Listed below are the electron affinity and minimum direct gap of 10 films with (10-10) faces. All values were calculated at the PBEsol level, with GPAW 26.7.0 used throughout. Prior to these calculations, the structures were relaxed with r2SCAN.

| crystal | crystal structure | film | electron affinity (eV) | minimum direct gap (eV) |
|---|---|---|---|---|
| KBiS2(10-10) | R-3m | 7.2 Å | 4.24 | 0.2 |
| KAlMo2O8(10-10) | P-3m1 | 9.7 Å | 5.88 | 0.6 |
| ZnHgS2(10-10) | P6_3mc | 10.2 Å | 4.84 | 0.7 |
| Cd3TeSe2(10-10) | P6_3mc | 11.4 Å | 4.47 | 0.9 |
| HgSe(10-10) | P3_121 | 6.2 Å | 4.50 | 1.1 |
| ZnO(10-10) | wurtzite | 5.7 Å | 4.61 | 1.3 |
| MgCd5SeS5(10-10) | P31m | 12.4 Å | 4.43 | 1.8 |
| ZnSe(10-10) | wurtzite | 6.9 Å | 3.86 | 1.9 |
| SiC(10-10) | wurtzite | 13.3 Å, H-capped | 2.21 | 2.9 |
| CsCdBr3(10-10) | P6_3/mmc | 13.2 Å | 2.81 | 3.0 |

A larger minimum direct gap is, in most cases, accompanied by a smaller electron affinity. A departure from this tendency is seen for ZnO(10-10) and KBiS2(10-10). Although the minimum direct gap of ZnO(10-10) (1.3 eV) is larger than that of KBiS2(10-10) (0.2 eV), its electron affinity is larger, at 4.61 eV against 4.24 eV.